**Calculated band gap and effective hole mass, crystals that contain zinc**

The table covers 17 crystals that contain zinc. Their band gap and effective hole mass were not measured but calculated, using GLLB-SC as implemented in GPAW. The structures used here had first been relaxed with PBEsol. Mean atomic masses were taken from the formulas, not from the calculations.

| crystal | band gap (eV) | hole mass (mₑ) | mean atomic mass (u) |
|---|---|---|---|
| LiNbZnO4 (P4_122) | 5.2 | 2.686 | 33 |
| ZnF2 (P3_121) | 7.4 | 2.690 | 34 |
| ZnF2 (P6_222) | 8.3 | 2.560 | 34 |
| ZnBeS2 (P-4m2) | 5.0 | 0.476 | 35 |
| ZnAl2S4 (spinel) | 4.0 | 0.660 | 35 |
| MgZn3Se2S2 (P3m1) | 3.1 | 0.400 | 55 |
| Mg4ZnCdAs4 (Pm) | 1.2 | 0.398 | 57 |
| MgZnSe2 (Fd-3m) | 1.3 | 0.578 | 62 |
| Zn3TeS2 (R3) | 2.0 | 0.380 | 65 |
| ZnCd5SeS5 (P2) | 2.3 | 0.370 | 72 |
| MgZn2CdSe4 (Cm) | 2.4 | 0.365 | 73 |
| ZnCd4Se2S3 (Imm2) | 1.8 | 0.385 | 77 |
| Zn2Cd2TeSeS2 (Fmm2) | 1.7 | 0.309 | 78 |
| ZnCdTeSe (Pmm2) | 1.4 | 0.226 | 96 |
| Zn3CdHgTe5 (Cm) | 1.2 | 0.172 | 115 |
| Zn2HgTe3 (P3m1) | 0.8 | 0.137 | 119 |
| ZnPb2Se3 (P3m1) | 1.4 | 0.602 | 119 |

ZnF2 (P3_121) came out with the largest effective hole mass (2.690 mₑ), while Zn2HgTe3 had the smallest (0.137 mₑ). A larger effective hole mass tended to go with a lower mean atomic mass in this table. An example that did not follow was ZnPb2Se3 against ZnCd5SeS5. The effective hole mass was 0.602 mₑ for ZnPb2Se3 and 0.370 mₑ for ZnCd5SeS5, yet the mean atomic mass of ZnPb2Se3 (119 u) was higher than that of ZnCd5SeS5 (72 u). The mean effective hole mass was 0.318 mₑ for the 7 crystals that contain cadmium and 1.117 mₑ for the rest.